The values in the table were not taken from experiment but calculated with PBE in Quantum ESPRESSO: they gave the maximum atomic spin moment and density of states near the Fermi level of 6 point defects in crystals that contain lanthanum.

```
crystal   crystal structure                        defect  max. spin moment of an atom (μB)  DOS within 0.4 eV of the Fermi level (states/eV per atom)
LaFeSi               P4/nmm  Si vacancy, cell of 23 atoms                             0.149                                                      1.080
LaMn2Ge2             I4/mmm  La vacancy, cell of 24 atoms                             2.277                                                      0.753
LaCrSb3                Pbcm                         25% V                             2.652                                                      0.565
LaFeNi4               P-6m2                      12.5% Co                             2.681                                                      1.166
LaMnSi               P4/nmm                        25% In                             2.054                                                      1.007
LaCo2Ge2             I4/mmm                        25% Bi                             0.878                                                      0.836
```

The highest density of states near the Fermi level in the table belonged to LaFeNi4 with 12.5% Co, at 1.166 states/eV per atom, while LaCrSb3 with 25% V had the lowest density of states near the Fermi level, at 0.565 states/eV per atom. The maximum atomic spin moment did not follow the density of states near the Fermi level in any clear way here.